What the table holds is the heat capacity at 300 K, Debye temperature, linear thermal expansion coefficient at 300 K and elastic constant C44 of 8 crystals of the Cu3Au type that contain rhodium, and every value comes from a PET-OMAD-S calculation run in UPET.

| crystal | isobaric heat capacity at 300 K (J/(K·mol of atoms)) | elastic Debye temperature (K) | linear thermal expansion at 300 K (×10⁻⁶/K) | C44 (GPa) |
|---|---|---|---|---|
| ScRh3 | 24.00 | 389 | 10 | 118.96 |
| HfRh3 | 24.17 | 381 | 9 | 145.83 |
| TiRh3 | 23.80 | 482 | 8 | 172.63 |
| ZrRh3 | 24.18 | 412 | 10 | 135.25 |
| TaRh3 | 23.89 | 444 | 7 | 185.85 |
| VRh3 | 23.76 | 529 | 9 | 201.35 |
| Al3Rh | 23.08 | 423 | 14 | 53.48 |
| NbRh3 | 23.95 | 481 | 9 | 179.95 |

As a rough rule in this table, a larger linear thermal expansion coefficient at 300 K goes along with a lower elastic constant C44, with some exceptions. Take VRh3 and TiRh3, though. The linear thermal expansion coefficient at 300 K of VRh3 is larger, 9 ×10⁻⁶/K to 8 ×10⁻⁶/K, but its elastic constant C44, at 201.35 GPa, is higher than the 172.63 GPa of TiRh3. For VRh3 201.35 GPa, NbRh3 179.95 GPa, TaRh3 185.85 GPa, where one element steps down a group, the elastic constant C44 does not rise or fall consistently from one crystal to the next.